Fermi velocity, volume per atom and density of states near the Fermi level across crystals of three elements

Below are the Fermi velocity, volume per atom and density of states near the Fermi level of 10 crystals of three elements, all computed with PBEsol using GPAW.

| crystal | structure | mean Fermi velocity (×10⁵ m/s) | volume per atom (Å³) | DOS within 0.2 eV of the Fermi level (states/eV per atom) |
|---|---|---|---|---|
| LiZn2Ag | Heusler | 12.52 | 14.5 | 0.25 |
| InCuSn2 | P-3m1 | 9.27 | 23.1 | 0.36 |
| In2CuAg | P3m1 | 9.17 | 19.1 | 0.35 |
| InCdGe | half-Heusler | 8.58 | 24.2 | 0.57 |
| TaNbMo2 | Heusler | 7.96 | 16.3 | 0.59 |
| NiSnTe2 | R-3m | 7.33 | 23.1 | 0.64 |
| ZnNiSe2 | R-3m | 5.31 | 16.5 | 0.58 |
| Ni2SeS | R-3m | 4.95 | 13.6 | 0.64 |
| ScNbGe2 | Amm2 | 3.56 | 17.4 | 0.58 |
| LuRu2Sn | Heusler | 2.68 | 16.8 | 1.16 |

Of all entries, InCdGe has the largest volume per atom (24.2 Å³) and Ni2SeS the smallest volume per atom (13.6 Å³). In this table, volume per atom and Fermi velocity show no clear relation. Mean volume per atom: 22.1 Å³ for the 3 crystals that contain indium, 16.9 Å³ for the others.